The following values of mean nearest-neighbour distance, minimum direct gap and formation energy were calculated for 17 crystals of space group Pnma with PBE, using GPAW. The column of mean atomic mass follows from composition alone.

```
crystal,mean nearest-neighbour distance (Å),minimum direct gap (eV),formation energy (eV/atom),mean atomic mass (u)
BaF2,2.66,6.93,-3.8190,58
YAlO3,1.99,5.76,-3.2984,33
NaZnF3,2.11,3.75,-2.4873,29
SrBr2,3.13,4.42,-2.2523,82
SrSnO3,2.18,1.81,-2.2098,51
SrI2,3.36,3.83,-1.8611,114
BaZrS3,2.68,1.04,-1.8601,65
KCdCl3,2.73,3.69,-1.5066,52
ZnSO4,1.58,3.89,-1.3606,27
InBiO3,2.21,2.46,-1.3340,74
Cs2Se,3.60,1.84,-1.0656,115
KNaTe,3.29,1.98,-1.0096,63
Na2Te,3.12,1.63,-0.9081,58
CdSbS2Cl,2.57,1.67,-0.6031,67
CaH2,2.29,3.74,-0.5573,14
Sr2Si,3.21,0.38,-0.3664,68
TlAgTe,3.01,0.67,-0.2064,147
```

The mean nearest-neighbour distance is mostly larger where the mean atomic mass is higher, though not in every case. The tendency does not hold for InBiO3 and Na2Te. Although InBiO3 has the higher mean atomic mass, 74 u compared with 58 u, its mean nearest-neighbour distance of 2.21 Å is smaller than the 3.12 Å of Na2Te.